Densities of states near the Fermi level of crystals of space group Cmmm

I calculated the densities of states near the Fermi level of 14 crystals of space group Cmmm with PW91, using SIESTA, and the table lists the results. Before these calculations I relaxed the crystal structures with a different method, PBE. Unlike the other columns, the mean atomic mass comes from the formula and not from any calculation.

| crystal | mean atomic mass (u) | DOS within 0.2 eV of the Fermi level (states/eV per atom) |
|---|---|---|
| Ni3Pd | 70.62 | 1.69 |
| HfNb | 135.70 | 1.64 |
| TaMn | 117.94 | 0.99 |
| MnFe6Pt | 73.14 | 0.86 |
| La2AlGa3Ni2 | 78.92 | 0.75 |
| RhIrO4 | 59.85 | 0.54 |
| TaMo5 | 110.12 | 0.54 |
| ZrHfCo4Si4 | 61.78 | 0.54 |
| TaVO4 | 49.31 | 0.51 |
| TaNbO4 | 56.31 | 0.50 |
| TiVO4 | 27.13 | 0.49 |
| BeAl2Ni3 | 39.84 | 0.49 |
| TaWO4 | 71.46 | 0.45 |
| VWO4 | 49.80 | 0.42 |

A higher mean atomic mass mostly goes with a higher density of states near the Fermi level in this table. The density of states near the Fermi level of TaMo5 is lower than that of Ni3Pd (0.54 states/eV per atom against 1.69 states/eV per atom), even though TaMo5 has the higher mean atomic mass (110.12 u against 70.62 u). Likewise, TaWO4 runs against the tendency when set beside TaVO4: its mean atomic mass is higher (71.46 u against 49.31 u), while its density of states near the Fermi level is lower (0.45 states/eV per atom against 0.51 states/eV per atom).